For 12 films that contain germanium, I computed the density of states near the Fermi level, work function and mean nearest-neighbour distance with GPAW 26.7.0 at the PBEsol level, and the results are collected in the following table.

| crystal | crystal structure | film | DOS within 0.2 eV of the Fermi level (states/eV per atom) | work function (eV) | mean nearest-neighbour distance (Å) |
|---|---|---|---|---|---|
| Si2GeSnC2(100) | Imm2 | 6.2 Å | 0.3 | 4.736 | 1.994 |
| Si6GeC(010) | Cm | 9.1 Å | 0.3 | 4.893 | 2.119 |
| Be2GaCo4Ge(11-20) | R-3m | 3.8 Å | 1.6 | 4.928 | 2.289 |
| NiRuGe4(11-20) | R-3m | 4.1 Å | 0.5 | 4.551 | 2.411 |
| MnAlGe(100) | P4/nmm | 7.7 Å | 0.7 | 4.630 | 2.478 |
| VGaGe2(11-20) | P3m1 | 8.2 Å | 0.5 | 4.486 | 2.506 |
| TiTaSi2Ge2(100) | C2 | 4.3 Å | 0.5 | 4.407 | 2.546 |
| VGe2(0001) | P6_222 | 6.6 Å | 0.9 | 4.350 | 2.566 |
| HfTa2Si4Ge2(001) | – | 13 Å, Si at the surface | 0.5 | 4.314 | 2.610 |
| Ta3SiGe5(001) | C2 | 20.1 Å | 0.6 | 4.431 | 2.617 |
| Ti2Ge2BiSb(100) | – | 7 Å, Bi at the surface | 0.8 | 4.145 | 2.691 |
| ZrGe2(010) | Cmcm | 14.9 Å | 0.3 | 4.257 | 2.697 |

Crystals with a larger work function mostly have a smaller mean nearest-neighbour distance. Be2GaCo4Ge(11-20) does not fit this tendency: its work function is larger than that of Si2GeSnC2(100) (4.928 eV against 4.736 eV), yet its mean nearest-neighbour distance is larger (2.289 Å against 1.994 Å). ZrGe2(010) has the largest mean nearest-neighbour distance in the table, at 2.697 Å, while Si2GeSnC2(100) has the smallest, at 1.994 Å.